**Computed density, minimum optical phonon frequency, maximum zone-centre phonon frequency without LO shift and formation energy: crystals of space group I4/mmm that contain chlorine**

Below are density, minimum optical phonon frequency, maximum zone-centre phonon frequency without LO shift and formation energy of 15 crystals of space group I4/mmm that contain chlorine. All values were calculated with PET-MAD-S 1.6 in UPET.

```
crystal        density (g/cm³)  min. optical phonon at Γ (cm⁻¹)  max. phonon at Γ, no LO shift (cm⁻¹)  formation energy (eV/atom)
Cs2GeSnBr2Cl4             3.77                          −107.48                                   243                       −1.52
ScAg3Cl4F2                3.24                           −49.38                                   582                       −1.63
Cs2CdSnBr2Cl4             3.97                           −34.11                                   242                       −1.66
CaPb2Cl6                  4.15                           −38.94                                   274                       −1.69
Li4AgCl5                  2.84                            43.24                                   354                       −1.78
K2HgCl2F2                 3.36                           −51.89                                   418                       −1.93
Cs2BaSnBr2Cl4             3.37                           −45.07                                   248                       −2.05
K2CdCl2F2                 2.73                           −57.67                                   428                       −2.23
K2ZnCl2F2                 2.58                           −54.97                                   487                       −2.29
Na3ScCl4F2                1.65                           −59.32                                   553                       −2.54
Li3ScCl4F2                1.62                          −138.38                                   849                       −2.58
Sr2CaCl6                  2.72                           −68.75                                   290                       −2.60
K3ScCl4F2                 1.58                           −43.43                                   487                       −2.63
K2MgCl2F2                 2.15                           −45.50                                   556                       −2.70
Ba2CaCl6                  3.27                           −43.96                                   346                       −2.77
```

A lower maximum zone-centre phonon frequency without LO shift is mostly found in crystals whose density is higher. ScAg3Cl4F2 does not fit this trend. Its density is higher than that of K2ZnCl2F2 (3.24 g/cm³ against 2.58 g/cm³), yet its maximum zone-centre phonon frequency without LO shift is higher (582 cm⁻¹ against 487 cm⁻¹). Na3ScCl4F2 and Li3ScCl4F2 have nearly the same density, 1.65 g/cm³ and 1.62 g/cm³, but their maximum zone-centre phonon frequency without LO shift differs clearly: 553 cm⁻¹ against 849 cm⁻¹. Imaginary phonon frequencies appear in the table with a minus sign. Their presence means the structure cannot be stable in this form.